**Band gaps of crystals that contain zinc**

Here we list 12 crystals that contain zinc together with their band gaps. The values are results of RPBE calculations that we run in SIESTA. The crystal structures used here are relaxed beforehand with PBEsol. We take the mean atomic mass from the formula, not from the calculations.

```
crystal,band gap (eV),mean atomic mass (u)
Zn5HgS6 (P3m1),1.39,60
ZnFe2S4 (spinel),0.00,44
ZnCo2S4 (spinel),0.63,44
ZnGeN2 (P2_1/c),1.81,42
TiZn3 (Cu3Au type),0.00,61
ZnCdO2 (P3m1),0.19,52
SrZn2Ge2 (I4/mmm),0.00,73
ZnS (P3m1),2.73,49
Zn3AlInO6 (R3m),1.69,39
Zn4AsPH2O10 (P1),3.24,29
La2ZnPd2Sn (Pc),0.00,112
MgZn3S4 (P3m1),2.85,44
```

Zn5HgS6 and TiZn3 show that a similar mean atomic mass (60 u and 61 u) can go with clearly different band gaps (1.39 eV and 0.00 eV). Crystals with a higher mean atomic mass mostly have a smaller band gap. One departure is seen for Zn5HgS6, whose mean atomic mass of 60 u is higher than the 44 u of ZnFe2S4, while its band gap of 1.39 eV is larger than the 0.00 eV of ZnFe2S4.